# Films that contain tin, computed ionisation energy, band gap and electron affinity

This table covers 10 films that contain tin. The columns give ionisation energy, band gap and electron affinity, calculated with PBE in GPAW. The structures used here come from a relaxation with r2SCAN. That step came first.

| crystal | crystal structure | film | ionisation energy (eV) | band gap (eV) | electron affinity (eV) |
|---|---|---|---|---|---|
| SnPbO3(110) | Cmcm | 12.4 Å | 5.3 | 1.698 | 3.6 |
| SnSe(001) | rock salt | 6.0 Å | 4.2 | 0.956 | 3.3 |
| SnSiO4(010) | Cmmm | 9.7 Å | 6.8 | 1.351 | 5.4 |
| SnO2(100) | Pbcn | 9.5 Å | 7.7 | 1.141 | 6.6 |
| SnPbTeSe(100) | P4/nmm | 4.4 Å | 4.6 | 1.090 | 3.5 |
| Si3Sn(110) | C2/m | 7.7 Å, H-capped | 4.9 | 1.750 | 3.1 |
| HfSnO4(100) | C2/m | 5.3 Å | 5.8 | 1.605 | 4.2 |
| Rb2SnBr6(111) | Fm-3m | 18.4 Å | 6.3 | 1.452 | 4.8 |
| Cs2SnBr6(111) | Fm-3m | 18.7 Å | 6.2 | 1.581 | 4.6 |
| GeSnTe2(010) | Cm | 12.9 Å | 4.7 | 0.657 | 4.0 |

Where the ionisation energy is higher, the electron affinity is mostly larger too. Compare Si3Sn(110) and SnPbTeSe(100). For Si3Sn(110), the ionisation energy is 4.9 eV, for SnPbTeSe(100) it is 4.6 eV. So the ionisation energy of Si3Sn(110) is higher. But the electron affinity of Si3Sn(110), 3.1 eV, is smaller than that of SnPbTeSe(100), 3.5 eV. SnO2(100) has the highest ionisation energy in the table, 7.7 eV. The lowest ionisation energy belongs to SnSe(001), with 4.2 eV.